We calculate band gap and mean nearest-neighbour distance for 15 films that contain aluminium with PBEsol, using Quantum ESPRESSO 7.5, and list them below.

```
crystal,crystal structure,film,band gap (eV),mean nearest-neighbour distance (Å)
Y2ScAlO6(11-20),–,"8 Å, O at the surface",3.70,1.97
MgAl(001),Fd-3m,8.5 Å,0.00,2.87
TiAlN2(11-20),R-3m,5.8 Å,0.00,1.96
AlAs(10-10),–,"14 Å, As at the surface",1.40,2.43
AlBPN(11-20),P3m1,6.3 Å,1.82,1.69
Al3Cu(10-10),P-3m1,4.8 Å,0.00,2.55
AlP(110),zinc blende,9.7 Å,0.91,2.34
LiAlF4(110),P-43m,11.7 Å,6.50,1.72
ZrAl3(100),I4/mmm,8.0 Å,0.00,2.81
AlGa2In2P5(11-20),R3m,6.0 Å,0.49,2.38
Li2AlGaO4(010),C2/m,5.7 Å,3.08,1.87
AlNiCu(100),I4mm,4.4 Å,0.00,2.44
TiAlRu2(110),Heusler,6.4 Å,0.00,2.53
AlSb(100),Cmcm,5.5 Å,0.00,2.70
Zr2AlN(10-10),P6_3/mmc,14.0 Å,0.00,2.39
```

- Of all entries, MgAl(001) has the largest mean nearest-neighbour distance, 2.87 Å, and AlBPN(11-20) the smallest, 1.69 Å.
- As a rule, where the mean nearest-neighbour distance is larger, the band gap is smaller.
- Compare AlAs(10-10) with TiAlN2(11-20): the mean nearest-neighbour distance of AlAs(10-10) is larger at 2.43 Å (against 1.96 Å), but its band gap of 1.40 eV is larger than the 0.00 eV of TiAlN2(11-20).
- The mean nearest-neighbour distance hardly separates Y2ScAlO6(11-20) (1.97 Å) from TiAlN2(11-20) (1.96 Å), yet the band gap does: 3.70 eV for the first, 0.00 eV for the second.